This table contains calculated maximum shift of a host atom and density of states near the Fermi level for 8 point defects in crystals that contain cobalt. Method: PBEsol. Program: unnamed code.

```
crystal	crystal structure	defect	max. shift of a host atom (Å)	DOS within 0.4 eV of the Fermi level (states/eV per atom)
Ga5Fe3Co8	R-3m	Fe vacancy (site 1 of 2), cell of 47 atoms	0.047	0.6
Co5Ni4	I4/mmm	Co vacancy (next to 6 Co and 6 Ni), cell of 26 atoms	0.021	1.1
CoNi3Si4	Pm	Si-on-Ni antisite (site 3 of 3), cell of 32 atoms	0.202	0.3
Al4CoNiPt2	Amm2	Co vacancy, +1.5% biaxial strain in the (001) plane, cell of 31 atoms	0.052	0.5
CaZrCo4Si4	C2/m	Si vacancy (site 1 of 2), cell of 29 atoms	0.163	0.7
Co2NiPt	Pmmm	Ni-on-Co antisite, cell of 32 atoms	0.023	1.2
FeCoB	Ima2	Fe vacancy, +1.5% biaxial strain in the (001) plane, cell of 23 atoms	0.090	0.9
La2CoCuO6	R-3	La-on-Co antisite, cell of 40 atoms	0.345	0.5
```

Crystals with a larger maximum shift of a host atom tend to have a lower density of states near the Fermi level. The tendency does not hold in every case. Compare the Si vacancy in CaZrCo4Si4 and the Co vacancy in Al4CoNiPt2: the former has the larger maximum shift of a host atom (0.163 Å against 0.052 Å), but its density of states near the Fermi level is higher (0.7 states/eV per atom against 0.5 states/eV per atom).